The substitution energy and change in volume per atom of 13 point defects in crystals that contain copper were calculated with r2SCAN+D3(BJ)-ATM in the unnamed code, and the results are collected in the following table.

| crystal | crystal structure | defect | substitution energy (eV) | change in volume (%) |
|---|---|---|---|---|
| InCuSe2 | I-42d | Be-doped, cell of 32 atoms | 0.157 | -0.238 |
| CuInS2 | I-42d | Nb-doped, cell of 32 atoms | 0.395 | -0.570 |
| LaCuO3 | R-3c | S-doped, cell of 40 atoms | 3.251 | 3.156 |
| ThCu2Si2 | I4/mmm | Sr-doped, cell of 25 atoms | 0.788 | 0.592 |
| CuAgHgSiSe4 | I-4 | In-doped, cell of 32 atoms | -0.265 | 0.696 |
| CdCu2GeS4 | Pmn2_1 | As-doped, cell of 32 atoms | 1.693 | 0.923 |
| CuGe2As3 | Cc | Al-doped, cell of 36 atoms | -0.923 | -0.347 |
| MgCu2SiS4 | Pmn2_1 | In-doped, cell of 32 atoms | 0.945 | 2.839 |
| Cu3PS4 | Pmn2_1 | Te-doped, cell of 32 atoms | 1.419 | 2.759 |
| MgCu2GeTe4 | I-42m | Pd-doped, cell of 32 atoms | 0.314 | 0.525 |
| GaCuSeS | Cc | I-doped, +0.75% biaxial strain in the (001) plane, cell of 32 atoms | 2.358 | 3.094 |
| ZnCu2SiSe4 | I-4 | Al-doped, cell of 32 atoms | 1.122 | 1.065 |
| Ca3Zn2Cu2P4 | P-3m1 | Ge-doped, cell of 33 atoms | 1.540 | 1.166 |

A higher substitution energy is, for most entries, accompanied by a larger change in volume per atom. This does not apply to every pair. As-doped CdCu2GeS4 has a higher substitution energy than In-doped MgCu2SiS4 (1.693 eV and 0.945 eV) and nevertheless a smaller change in volume per atom (0.923 % and 2.839 %). Among these crystals, S-doped LaCuO3 has the highest substitution energy (3.251 eV) and Al-doped CuGe2As3 the lowest substitution energy (-0.923 eV). The pure elements serve as the reference for the exchanged atoms, and all defects are neutral.